Results of a calculation of substitution energy and density of states near the Fermi level for point defects in crystals that contain barium

For this numerical experiment the substitution energy and density of states near the Fermi level of 8 point defects in crystals that contain barium were calculated with r2SCAN, using the unnamed plane-wave code, and the results are collected in the following table.

| crystal | crystal structure | defect | substitution energy (eV) | DOS within 0.4 eV of the Fermi level (states/eV per atom) |
|---|---|---|---|---|
| Ba2TiNbO6 | P4/mmm | P-doped, cell of 30 atoms | 6.10 | 0.186 |
| BaNb4O6 | P4/mmm | Sr-doped, cell of 44 atoms | 0.29 | 0.232 |
| BaIn9Ir2 | P6/mmm | Fe-doped, cell of 24 atoms | 1.83 | 0.243 |
| BaZnPdSb2 | P4/nmm | P-doped, cell of 30 atoms | 0.31 | 0.278 |
| Ba2MgGa7 | P-4m2 | Ag-doped, cell of 40 atoms | 0.29 | 0.292 |
| BaPtSi3 | I4mm | Sr-doped, cell of 25 atoms | -0.20 | 0.306 |
| BaPtP | P2_13 | Se-doped, cell of 48 atoms | 0.02 | 0.382 |
| BaPd2As2 | I4/mmm | Sr-doped, cell of 25 atoms | -0.02 | 0.446 |

Of all the crystals listed, P-doped Ba2TiNbO6 shows the highest substitution energy (6.10 eV) and Sr-doped BaPtSi3 the lowest (-0.20 eV). As a rule, though not without exceptions, the crystals with a higher substitution energy are those with a lower density of states near the Fermi level. Not all crystals follow the trend, as P-doped BaZnPdSb2 and Sr-doped BaNb4O6 show. The substitution energy is higher for P-doped BaZnPdSb2 (0.31 eV versus 0.29 eV), but the density of states near the Fermi level of P-doped BaZnPdSb2, 0.278 states/eV per atom, is higher than that of Sr-doped BaNb4O6, 0.232 states/eV per atom. All defects considered are neutral, with energies given for atoms exchanged with the pure elements.